# Minimum direct gap and density for a set of crystals of space group P6_3mc

Listed below are 9 crystals of space group P6_3mc together with their minimum direct gap and density, as calculated in the unnamed plane-wave code at the r2SCAN+D3(BJ) level. The column of mean atomic masses needs no calculation, since it comes straight from the formula.

```
crystal  minimum direct gap (eV)  density (g/cm³)  mean atomic mass (u)
HfGeO4                      5.20             3.47                    53
VBiC2                       0.84             6.90                    71
CdS                         1.61             4.80                    72
NbBiC2                      1.39             7.09                    81
MoTeS                       1.47             6.69                    85
Ga2TeSe                     0.92             5.22                    87
TaBiC2                      1.67             9.00                   103
WSe2                        1.65             9.14                   114
BiTeBr                      1.47             6.54                   139
```

- Knowing the density of a crystal here tells us little about its minimum direct gap.
- Consider VBiC2 0.84 eV, NbBiC2 1.39 eV, TaBiC2 1.67 eV. Here a single element moves down its group, and with each step the minimum direct gap becomes larger.
- The largest minimum direct gap in the table belongs to HfGeO4, at 5.20 eV, and the smallest to VBiC2, at 0.84 eV.